Data on Young's modulus, formation energy and maximum zone-centre phonon frequency without LO shift for crystals of space group Cmcm

Values of Young's modulus, formation energy and maximum zone-centre phonon frequency without LO shift are given for 8 crystals of space group Cmcm. All were calculated with MACE-MPA-0 in MACE 0.3.16.

| crystal | Young's modulus (GPa) | formation energy (eV/atom) | max. phonon at Γ, no LO shift (cm⁻¹) |
|---|---|---|---|
| MgTeO4 | 83.88 | -1.640 | 816.0 |
| BaZr2SnO6 | 183.96 | -2.960 | 735.7 |
| BaZr2PbO6 | 173.46 | -2.983 | 734.0 |
| SrCuSeO | 68.01 | -1.334 | 476.7 |
| Al2CoNi | 219.90 | -0.621 | 347.6 |
| YMgGe | 105.49 | -0.590 | 272.8 |
| Ni2CuSn | 144.43 | -0.130 | 230.0 |
| YTlGe | 48.07 | -0.374 | 136.2 |

A higher maximum zone-centre phonon frequency without LO shift mostly goes with a lower formation energy in this set. The tendency does not hold in every case. Compare MgTeO4 and BaZr2PbO6: the former has the higher maximum zone-centre phonon frequency without LO shift (816.0 cm⁻¹ against 734.0 cm⁻¹), but its formation energy is higher (-1.640 eV/atom against -2.983 eV/atom).